**Gap between filled and empty levels and outward shift of the neighbours computed for a set of point defects in crystals that contain silicon**

We calculated gap between filled and empty levels and outward shift of the neighbours for 8 point defects in crystals that contain silicon. All values come from PBE calculations carried out in Quantum ESPRESSO 7.5.

```
crystal     crystal structure                                                                       defect  gap between filled and empty levels (eV)  mean outward shift of neighbours (Å)
Si2GeSn3N8                 Pm                            Ge-on-Sn antisite (site 3 of 3), cell of 28 atoms                                       1.1                                −0.154
SiPbC2                    R3m  Pb-on-Si antisite, −1% biaxial strain in the (0001) plane, cell of 28 atoms                                       0.6                                 0.305
SiC                      P3m1                                   Si vacancy (site 2 of 5), cell of 39 atoms                                       0.4                                 0.256
SiSn                 wurtzite                                          Si-on-Sn antisite, cell of 36 atoms                                       0.1                                −0.189
Si6Ge9Sn                 P3m1                                   Si vacancy (site 5 of 6), cell of 47 atoms                                       0.0                                −0.288
Mg4SiGe                P4/mmm                                          Mg-on-Si antisite, cell of 24 atoms                                       0.0                                 0.082
Hf5SiN8                 F-43m                            Si-on-N antisite (next to 4 Hf), cell of 28 atoms                                       0.0                                 0.400
Si                   P6_3/mmc                                                 Si vacancy, cell of 35 atoms                                       0.0                                −0.124
```

The gap between filled and empty levels and the outward shift of the neighbours vary largely independently of one another across the table.